**Crystals that contain calcium and their calculated maximum atomic spin moment and maximum atomic orbital moment**

The following table summarizes the maximum atomic spin moment and maximum atomic orbital moment of 7 crystals that contain calcium, as calculated with VASP at the PBEsol+SOC level. All calculations were performed on geometries previously relaxed with PBEsol. No calculation is involved in the mean atomic mass, which is fixed by the formula of each compound.

| crystal | structure | max. spin moment of an atom (μB) | max. orbital moment of an atom (μB) | mean atomic mass (u) |
|---|---|---|---|---|
| CaRh2O6 | P-31m | 0.473 | 0.01 | 38 |
| CaCoNiGe2 | I-4m2 | 0.542 | 0.04 | 61 |
| CaCo2O6 | P-31m | 1.089 | 0.03 | 28 |
| CaMn2P2 | P-3m1 | 1.733 | 0.01 | 42 |
| CaLa2MnO6 | R-3 | 2.680 | 0.02 | 47 |
| CaMn2Bi2 | P-3m1 | 3.867 | 0.08 | 114 |
| Ca2Eu2As2O | I4/mmm | 6.563 | 0.28 | 79 |

On the whole, crystals with a larger maximum atomic spin moment are found to have a higher mean atomic mass. Contrary to this tendency, CaMn2P2 has a larger maximum atomic spin moment than CaCoNiGe2 (1.733 μB against 0.542 μB), while its mean atomic mass is lower (42 u against 61 u). The smallest maximum atomic spin moment is obtained for CaRh2O6, with 0.473 μB, and the largest for Ca2Eu2As2O, with 6.563 μB.